Calculated maximum shift of a host atom and defect formation energy of point defects in crystals that contain palladium

This table collects the calculated maximum shift of a host atom and defect formation energy of 14 point defects in crystals that contain palladium. All values come from SevenNet-l3i5 calculations carried out in SevenNet 0.13.0.

| crystal | crystal structure | defect | max. shift of a host atom (Å) | defect formation energy (eV) |
|---|---|---|---|---|
| LaGa3Pd2 | P6/mmm | La vacancy, cell of 35 atoms | 0.076 | 3.33 |
| LaGa6Pd | P4/mmm | La vacancy, cell of 31 atoms | 0.153 | 2.96 |
| K2PdC2 | P-3m1 | C interstitial, cell of 31 atoms | 1.668 | 2.93 |
| CaPd3O4 | Pm-3n | O vacancy, cell of 31 atoms | 0.216 | 2.17 |
| PdTe2 | CdI2 type | Te-on-Pd antisite, cell of 27 atoms | 0.259 | 1.99 |
| AgPd2Sn2 | P3m1 | Sn-on-Pd antisite (next to 3 Ag, 3 Pd and 5 Sn), cell of 30 atoms | 0.317 | 1.91 |
| PdN2O6 | – | N vacancy, sheet, cell of 35 atoms | 1.633 | 1.82 |
| PdRuSi4 | R-3m | Pd vacancy, cell of 23 atoms | 0.266 | 1.67 |
| Cu4Pd | I4/m | Pd vacancy, cell of 29 atoms | 0.081 | 1.63 |
| LaPd2Sb2 | P4/nmm | Sb vacancy (4-fold site), cell of 29 atoms | 0.224 | 1.15 |
| MnPdAs | P-62m | Mn-on-As antisite (next to 6 Mn and 3 Pd), cell of 27 atoms | 0.699 | 0.72 |
| Li3Al2Pd3 | Pmm2 | Li-on-Al antisite (site 2 of 2), cell of 32 atoms | 0.183 | 0.44 |
| PdTe | NiAs type | Pd vacancy, cell of 31 atoms | 0.139 | −0.47 |
| LiGa2Pd | Heusler | Pd-on-Ga antisite, cell of 32 atoms | 0.136 | −0.55 |

- Judged from this table, maximum shift of a host atom and defect formation energy are not related in any obvious manner.
- The values of defect formation energy span the interval between the Pd-on-Ga antisite in LiGa2Pd, with −0.55 eV, and the La vacancy in LaGa3Pd2, with 3.33 eV.
- Of the crystals listed, 3 contain lanthanum. Their mean defect formation energy is 2.48 eV, compared with 1.30 eV for the others.

The defects are neutral, and their energies are for atoms exchanged with the pure elements.